Values: density and volume per atom of 10 crystals of three elements, obtained from r2SCAN calculations run in the unnamed plane-wave code. The column of mean atomic mass is taken from the formula alone.

<table>
<tr><th>crystal</th><th>structure</th><th>density (g/cm³)</th><th>volume per atom (Å³)</th><th>mean atomic mass (u)</th></tr>
<tr><td>NaLiO2</td><td>P3m1</td><td>2.5</td><td>10.31</td><td>15</td></tr>
<tr><td>MgZrO3</td><td>R3c</td><td>4.7</td><td>11.49</td><td>33</td></tr>
<tr><td>Ca2SnO4</td><td>P2_1/c</td><td>4.1</td><td>15.18</td><td>38</td></tr>
<tr><td>Ge2N2O</td><td>Imm2</td><td>4.6</td><td>13.78</td><td>38</td></tr>
<tr><td>AlAgO2</td><td>P3m1</td><td>6.5</td><td>10.69</td><td>42</td></tr>
<tr><td>K2PtC2</td><td>P-3m1</td><td>4.2</td><td>23.73</td><td>59</td></tr>
<tr><td>ZrTiAg</td><td>P4/nmm</td><td>7.2</td><td>19.11</td><td>82</td></tr>
<tr><td>AlGa3Sb4</td><td>P-4m2</td><td>5.2</td><td>28.99</td><td>90</td></tr>
<tr><td>HfMoSi</td><td>Ima2</td><td>10.3</td><td>16.29</td><td>101</td></tr>
<tr><td>In2AuSb2</td><td>Aea2</td><td>8.7</td><td>25.45</td><td>134</td></tr>
</table>

Of all entries, AlGa3Sb4 has the largest volume per atom, at 28.99 Å³, while NaLiO2 has the smallest, at 10.31 Å³. Crystals with a larger volume per atom mostly have a higher mean atomic mass as well. Compare K2PtC2 and HfMoSi: the volume per atom is 23.73 Å³ against 16.29 Å³, so larger for K2PtC2, but the mean atomic mass of K2PtC2, 59 u, is lower than the 101 u of HfMoSi. The 5 crystals that contain oxygen have a mean volume per atom of 12.29 Å³, the others one of 22.71 Å³.